Crystals of space group Amm2: band gap and mean nearest-neighbour distance

Calculations with rVV10 in VASP give the band gap and mean nearest-neighbour distance of 12 crystals of space group Amm2, collected in the table below.

```json
[
  {"crystal": "Ag2ICl", "band gap (eV)": 0.000, "mean nearest-neighbour distance (Å)": 2.9154},
  {"crystal": "Hg2SeS", "band gap (eV)": 0.000, "mean nearest-neighbour distance (Å)": 2.7334},
  {"crystal": "Sn2SeS", "band gap (eV)": 0.452, "mean nearest-neighbour distance (Å)": 2.6976},
  {"crystal": "TaWMoP3", "band gap (eV)": 0.000, "mean nearest-neighbour distance (Å)": 2.5013},
  {"crystal": "TaReMoP3", "band gap (eV)": 0.000, "mean nearest-neighbour distance (Å)": 2.4916},
  {"crystal": "WMoSe6", "band gap (eV)": 0.000, "mean nearest-neighbour distance (Å)": 2.4244},
  {"crystal": "MgSn3O4", "band gap (eV)": 0.971, "mean nearest-neighbour distance (Å)": 2.1305},
  {"crystal": "MgGe2SnO4", "band gap (eV)": 1.246, "mean nearest-neighbour distance (Å)": 2.0427},
  {"crystal": "WMoO6", "band gap (eV)": 0.150, "mean nearest-neighbour distance (Å)": 1.8244},
  {"crystal": "ReMoO6", "band gap (eV)": 0.000, "mean nearest-neighbour distance (Å)": 1.8237},
  {"crystal": "B4AsN3", "band gap (eV)": 0.151, "mean nearest-neighbour distance (Å)": 1.5584},
  {"crystal": "B4SbN3", "band gap (eV)": 0.000, "mean nearest-neighbour distance (Å)": 1.5467}
]
```

Looking at mean nearest-neighbour distance alone, Ag2ICl leads with 2.9154 Å, and B4SbN3 trails with 1.5467 Å. As for band gap and mean nearest-neighbour distance, the table gives no sign that one tracks the other.